Table of densities of states near the Fermi level for crystals of two elements

The values of densities of states near the Fermi level in this table are calculated, not measured. They come from r2SCAN runs in VASP 6.6.1 for 11 crystals of two elements. Structures were relaxed beforehand with PBEsol. The mean atomic mass is not a calculated result. It follows from the formula.

```
crystal  structure  DOS within 0.2 eV of the Fermi level (states/eV per atom)  mean atomic mass (u)
ZrB2        P6/mmm                                                      0.094                 37.61
ScS      rock salt                                                      0.491                 38.51
FeCo       WC type                                                      1.665                 57.39
CoNi3       I4/mmm                                                      1.149                 58.75
Ge9C           R3m                                                      0.066                 66.57
In4C3         R-3m                                                      0.020                 70.76
TaO2        rutile                                                      0.369                 70.98
TiMo3        Pm-3n                                                      0.868                 83.93
CuIr        P4/mmm                                                      1.441                127.88
CaBi2         Cmcm                                                      0.340                152.68
ZrW9         P-6m2                                                      0.916                174.58
```

The mean atomic mass and the density of states near the Fermi level show no clear relation in this table. FeCo has the highest density of states near the Fermi level in the table, at 1.665 states/eV per atom. In4C3 has the lowest, at 0.020 states/eV per atom.